This table lists the electron affinity and band gap of 16 films that contain carbon. All values were calculated with PBEsol in GPAW.

```
crystal         crystal structure                    film  electron affinity (eV)  band gap (eV)
BPC2(110)                       –  11 Å, B at the surface                     4.7            0.4
Si2GeSnC2(010)                 Cm                   6.9 Å                     4.6            0.2
Ge7C(11-20)                  P3m1                   7.6 Å                     4.4            0.2
SiGe6C(11-20)                P3m1                   3.8 Å                     4.2            0.5
VAlC2(11-20)               P6_3mc                   4.9 Å                     4.1            0.4
Si3PbC4(11-20)               P3m1                   6.5 Å                     4.1            0.4
Al2TeC(11-20)                 R3m                  10.8 Å                     4.1            0.5
TiSiC2(11-20)              P6_3mc                   6.4 Å                     3.7            0.8
Y2SeC(11-20)                    –  7 Å, Se at the surface                     2.6            0.7
Ge2SnC3(010)                 Imm2        10.0 Å, H-capped                     2.5            1.8
RbPC2N2(100)                    –   9 Å, P at the surface                     2.4            2.8
GeSiC2(100)                 P-4m2         4.7 Å, H-capped                     2.3            2.6
LaLuCO(11-20)                 R3m                   3.6 Å                     2.1            0.4
SiC(10-10)                 P6_3mc         5.3 Å, H-capped                     2.0            3.0
SnC(11-20)               wurtzite         3.5 Å, H-capped                     1.8            3.7
CsCSN(100)                   Pnma                   4.0 Å                     1.5            4.4
```

The electron affinity spans a range from 1.5 eV for CsCSN(100) to 4.7 eV for BPC2(110). Compare the band gap with the electron affinity. On the whole, a larger band gap comes with a smaller electron affinity. The tendency does not always hold. For TiSiC2(11-20) the band gap is 0.8 eV, for LaLuCO(11-20) it is 0.4 eV. The electron affinity of TiSiC2(11-20) is 3.7 eV, which is larger than the 2.1 eV of LaLuCO(11-20).